Crystals of space group C2/m that contain platinum, calculated density and lattice parameter c

Listed below are the density and lattice parameter c of 11 crystals of space group C2/m that contain platinum. All values were obtained from calculations with PBE in Quantum ESPRESSO.

| crystal | density (g/cm³) | c (Å) |
|---|---|---|
| Pt3Te2Se4 | 9.079 | 5.375 |
| MnFeNi4Pt2 | 12.050 | 5.214 |
| Na2VPtO4 | 5.360 | 6.273 |
| HgPd2Pt | 15.156 | 5.009 |
| PtIr | 21.398 | 4.796 |
| V2PtP2Br2 | 6.469 | 6.236 |
| Na4PdPtAs4 | 4.939 | 5.719 |
| Cu2Pt | 13.481 | 5.262 |
| Ni3Cu5Pt2 | 11.869 | 4.494 |
| NiCu2Pt | 12.495 | 4.461 |
| Ga2Pt3Sb2 | 11.220 | 6.492 |

In this set, the density is highest for PtIr and lowest for Na4PdPtAs4, with values of 21.398 g/cm³ and 4.939 g/cm³. A higher density tends to go with a smaller lattice parameter c in this table. Cu2Pt and Ni3Cu5Pt2 run against this tendency. Although Cu2Pt has the higher density (13.481 g/cm³, compared with 11.869 g/cm³ for Ni3Cu5Pt2), its lattice parameter c of 5.262 Å is larger than the 4.494 Å of Ni3Cu5Pt2.